### Table of density of states near the Fermi level, mean nearest-neighbour distance, work function and maximum atomic spin moment for films that contain boron

This entry collects the density of states near the Fermi level, mean nearest-neighbour distance, work function and maximum atomic spin moment of 9 films that contain boron. The values are results of PBEsol calculations performed with the unnamed plane-wave code.

```
crystal            crystal structure                     film  DOS within 0.2 eV of the Fermi level (states/eV per atom)  mean nearest-neighbour distance (Å)  work function (eV)  max. spin moment of an atom (μB)
MnFe2Ni3B3(010)                    –   8 Å, Mn at the surface                                                      0.676                                 2.03                 3.9                              3.15
Fe2B(100)                     I4/mcm                   10.0 Å                                                      0.856                                 2.09                 3.8                              2.44
FeNi3B4(010)                    Amm2                    5.7 Å                                                      0.500                                 1.89                 5.0                              1.43
FeCoB2(100)                   Pmn2_1                    6.0 Å                                                      0.641                                 1.92                 5.2                              1.70
Fe2MoB4(001)                       –  12 Å, Fe at the surface                                                      0.507                                 1.93                 4.7                              1.51
CoNiB(010)                      Ima2                    9.8 Å                                                      0.954                                 2.01                 4.4                              1.23
FeOsMoB4(001)                      –  12 Å, Os at the surface                                                      0.476                                 1.97                 5.3                              0.56
FeNiB(010)                      Ima2                    5.0 Å                                                      0.885                                 2.00                 4.1                              2.43
Zr3FeCo2B3C3(100)                  –  10 Å, Fe at the surface                                                      0.553                                 1.82                 4.3                              1.95
```

The work function generally decreases as the maximum atomic spin moment increases. Where the maximum atomic spin moment is larger, the work function is for the most part smaller. The tendency does not hold for FeCoB2(100) and CoNiB(010). With a maximum atomic spin moment of 1.70 μB, FeCoB2(100) lies above CoNiB(010) at 1.23 μB, yet the work function of FeCoB2(100) is larger, with 5.2 eV against 4.4 eV.